# Mean nearest-neighbour distance and band gap across crystals that contain magnesium

Here you will find 7 crystals that contain magnesium, each with its mean nearest-neighbour distance and band gap as calculated in VASP at the PBE level.

| crystal | mean nearest-neighbour distance (Å) | band gap (eV) |
|---|---|---|
| Mg6TeSe2S3 (P4/mmm) | 2.66 | 1.5 |
| Mg3SnSe4 (Pm-3m) | 2.84 | 0.0 |
| MgCd2 (cubic Laves) | 3.06 | 0.0 |
| MgZn2O3 (Ama2) | 1.99 | 1.6 |
| LiMg2Tl (Heusler) | 3.03 | 0.0 |
| Mg4Si2GeSnN8 (P1) | 1.88 | 2.6 |
| Sr3MgSi8 (R32) | 2.63 | 0.0 |

The band gap mostly falls as the mean nearest-neighbour distance rises. Mg6TeSe2S3 and Sr3MgSi8 go against this: Mg6TeSe2S3 has a mean nearest-neighbour distance of 2.66 Å and Sr3MgSi8 one of 2.63 Å, but the band gap is 1.5 eV for Mg6TeSe2S3 and 0.0 eV for Sr3MgSi8, so that of Mg6TeSe2S3 is larger. The largest mean nearest-neighbour distance belongs to MgCd2, and the smallest to Mg4Si2GeSnN8. Although the mean nearest-neighbour distance is almost the same for Mg6TeSe2S3 and Sr3MgSi8, at 2.66 Å and 2.63 Å, the band gap differs clearly: 1.5 eV against 0.0 eV.